Comparing distance to the site's neighbours and substitution energy across point defects in crystals that contain oxygen

For 7 point defects in crystals that contain oxygen, we worked out the distance to the site's neighbours and substitution energy. The method was SevenNet-l3i5, and the program was SevenNet 0.13.0. The table shows the values.

```
crystal    crystal structure                                                                defect  mean distance to neighbours (Å)  substitution energy (eV)
MgZnO2                  R-3m  Cl-doped, +2.4% biaxial strain in the (0001) plane, cell of 28 atoms                           2.3867                       4.0
GeO2                  P3_121                                             N-doped, cell of 27 atoms                           1.8547                       4.6
IrO2                P4_2/mnm                                             N-doped, cell of 24 atoms                           1.9649                       2.5
Sc2GaInO6                 Cm                                            Cl-doped, cell of 30 atoms                           2.2209                       2.1
TiNbIr2O8               Cmmm                                             N-doped, cell of 24 atoms                           2.0181                       2.7
NaScO2                  R-3m  Mg-doped, +4.5% biaxial strain in the (0001) plane, cell of 28 atoms                           2.2860                       0.8
SiO2                P4_2/mnm                                             F-doped, cell of 24 atoms                           1.9591                       1.2
```

Looking at the distance to the site's neighbours and the substitution energy together, we find no clear relation between them. In the table, the distance to the site's neighbours ranges from 1.8547 Å for N-doped GeO2 to 2.3867 Å for Cl-doped MgZnO2. So Cl-doped MgZnO2 has the largest distance to the site's neighbours and N-doped GeO2 the smallest distance to the site's neighbours.